Ionisation energy and mean nearest-neighbour distance across films that contain antimony

This brief covers 15 films that contain antimony. For each, it gives ionisation energy and mean nearest-neighbour distance. The values come from PBE calculations run in Quantum ESPRESSO.

| crystal | crystal structure | film | ionisation energy (eV) | mean nearest-neighbour distance (Å) |
|---|---|---|---|---|
| SrSb2O6(11-20) | P-31m | 5.4 Å | 6.58 | 1.9885 |
| PbSbBrO2(100) | I4mm | 5.9 Å | 5.24 | 2.3678 |
| Ga3SbAsP(11-20) | P3m1 | 4.1 Å | 5.19 | 2.4199 |
| AlInSbP(11-20) | P3m1 | 4.3 Å | 5.27 | 2.4612 |
| AlGa3Sb2As2(11-20) | P3m1 | 4.2 Å | 5.29 | 2.4846 |
| AlGaSbAs(11-20) | P3m1 | 4.2 Å | 5.36 | 2.5063 |
| In6BiSb2AsP2(100) | – | 9 Å, Bi at the surface | 4.22 | 2.6689 |
| In2SbAs(11-20) | P3m1 | 6.8 Å | 4.98 | 2.7141 |
| In6BiSb3P2(11-20) | – | 7 Å, P at the surface | 4.79 | 2.7477 |
| SrCaCu2Sb2(11-20) | P-3m1 | 6.8 Å | 3.96 | 2.7525 |
| La2AgIrSb2(11-20) | R3m | 7.1 Å | 3.62 | 2.7539 |
| CdSb(001) | Pbca | 8.7 Å | 4.46 | 2.8334 |
| InSb(110) | zinc blende | 11.7 Å | 4.54 | 2.8608 |
| In2BiSb(11-20) | R3m | 4.8 Å | 4.60 | 2.8665 |
| Na3Li3Sb2(11-20) | P3m1 | 12.7 Å | 3.56 | 2.9138 |

No crystal here exceeds SrSb2O6(11-20) in ionisation energy, at 6.58 eV. None falls below Na3Li3Sb2(11-20), at 3.56 eV. The mean nearest-neighbour distance and the ionisation energy tend to move in opposite directions. Crystals with a larger mean nearest-neighbour distance mostly have a lower ionisation energy. In2BiSb(11-20) and SrCaCu2Sb2(11-20) form an exception. In2BiSb(11-20) has a larger mean nearest-neighbour distance (2.8665 Å against 2.7525 Å). Its ionisation energy is higher all the same (4.60 eV against 3.96 eV).